### Crystals with the cubic perovskite structure: band gaps

For a first look at crystals with the cubic perovskite structure, the table shows the band gaps of 8 of them, as calculated with r2SCAN+rVV10 in VASP 6.6.1. Before these calculations, the crystal structures had been relaxed with a different method, r2SCAN. Unlike the other columns, the mean atomic mass is not calculated from the crystal structure but from the formula alone.

| crystal | band gap (eV) | mean atomic mass (u) |
|---|---|---|
| SrZrO3 | 3.9 | 45.37 |
| KTaO3 | 2.6 | 53.61 |
| BaZrO3 | 3.7 | 55.31 |
| SrHfO3 | 4.3 | 62.82 |
| BaTaO3 | 0.0 | 73.26 |
| SnPbO3 | 2.1 | 74.78 |
| BaPbO3 | 0.0 | 78.51 |
| CsPbBr3 | 2.0 | 115.96 |

The crystals that contain barium, 3 in all, have a mean band gap of 1.2 eV, while the other crystals have a mean of 3.0 eV. As a general tendency, the band gap is smaller where the mean atomic mass is higher. The trend is not followed by SrHfO3 and KTaO3. The mean atomic mass of SrHfO3 is higher (62.82 u, against 53.61 u for KTaO3), while the band gap of SrHfO3, at 4.3 eV, is larger than the 2.6 eV of KTaO3.